**A survey of crystals that contain tin by calculated minimum direct gap and formation energy**

Calculations with LDA in SIESTA supply the minimum direct gap and formation energy of the 11 crystals that contain tin gathered in the following table.

| crystal | minimum direct gap (eV) | formation energy (eV/atom) |
|---|---|---|
| GeSnTeS (R3m) | 0.2 | −0.34 |
| Sn3Se5S (P31m) | 0.5 | −0.40 |
| PtSn3S8 (C2/m) | 0.7 | −0.55 |
| Cu2ZnSnS4 (Pmn2_1) | 0.2 | −0.59 |
| CaCu2SnSe3S (Cm) | 0.5 | −0.64 |
| SnPb2O3 (P2_1/m) | 1.8 | −1.40 |
| SnO2 (Pbcn) | 1.0 | −1.92 |
| CaSnO2 (P4mm) | 1.7 | −2.32 |
| Ti2SnPb3O9 (Cmmm) | 2.4 | −2.36 |
| SnSiO4 (I4_1md) | 2.2 | −2.47 |
| Si3SnO8 (C2) | 3.5 | −2.62 |

As a rule, the minimum direct gap tends to be smaller where the formation energy is higher. Against this tendency, Sn3Se5S has a higher formation energy than Cu2ZnSnS4 (−0.40 eV/atom against −0.59 eV/atom) but a larger minimum direct gap (0.5 eV against 0.2 eV). On average, the minimum direct gap is 0.4 eV for the 5 crystals that contain sulfur, against 2.1 eV for the rest.